### Calculated elastic constant C12 and volume per atom for crystals of space group P4/mmm that contain silicon

I calculated the elastic constant C12 and volume per atom of 11 crystals of space group P4/mmm that contain silicon with PBEsol. The program used was the unnamed code. The results are collected in the table.

```
crystal	C12 (GPa)	volume per atom (Å³)
PdMoSi2	198.66	13.7
TiVSi2	185.61	15.0
ZrVSi2	167.88	16.7
PdRuSi2	157.71	13.1
HfNbSiC	156.89	14.6
ZrHfSiGe	144.26	19.2
ZrHfSiC	141.03	15.6
WMoSi2Ge2	120.87	14.1
Ca6SiGeO2	28.12	20.3
Sr6SiGeO2	23.08	24.9
Sr6SiSN2	20.67	25.7
```

PdMoSi2 has an elastic constant C12 of 198.66 GPa. This is the highest elastic constant C12 in the table. Sr6SiSN2 has the lowest elastic constant C12, at 20.67 GPa. Crystals with a larger volume per atom tend to have a lower elastic constant C12. This is a general trend and not a strict rule.

One exception can be seen when ZrVSi2 is compared with WMoSi2Ge2. ZrVSi2 has the larger volume per atom, 16.7 Å³ against 14.1 Å³. But its elastic constant C12 is higher, 167.88 GPa against 120.87 GPa. Of the crystals in the table, 4 contain germanium. Their mean elastic constant C12 is 79.08 GPa. The mean elastic constant C12 of all others is 146.92 GPa. Not every crystal here has been made. Some exist only on paper. The calculations do not tell us which ones can be made.